Listed: lattice parameter c and volume per atom of 9 crystals of the CdI2 type, computed with HSE06 in the unnamed code. The mean atomic mass is not a calculated result. It follows from the formula.

| crystal | c (Å) | volume per atom (Å³) | mean atomic mass (u) |
|---|---|---|---|
| Zr2C | 5.448 | 17.30 | 64.8 |
| Ti2N | 4.756 | 12.14 | 36.6 |
| Zr2N | 5.219 | 16.29 | 65.5 |
| CoTe2 | 5.554 | 22.69 | 104.7 |
| SiTe2 | 7.224 | 29.57 | 94.4 |
| Ta2C | 4.937 | 13.74 | 124.6 |
| NiTe2 | 5.328 | 22.75 | 104.6 |
| Ti2C | 4.903 | 13.08 | 35.9 |
| Hf2N | 5.176 | 15.55 | 123.7 |

A larger volume per atom mostly goes with a larger lattice parameter c here. Against this trend, the lattice parameter c of NiTe2 (5.328 Å) is smaller than that of Zr2C (5.448 Å), even though the volume per atom of NiTe2 (22.75 Å³) is larger than that of Zr2C (17.30 Å³). Averaged over the 3 crystals that contain tellurium, the lattice parameter c is 6.035 Å. Over the remaining crystals it is 5.073 Å. The lattice parameter c ranges from 4.756 Å for Ti2N to 7.224 Å for SiTe2. Going down a group in the series Ti2N 4.756 Å, Zr2N 5.219 Å, Hf2N 5.176 Å, the lattice parameter c does not change in one direction only.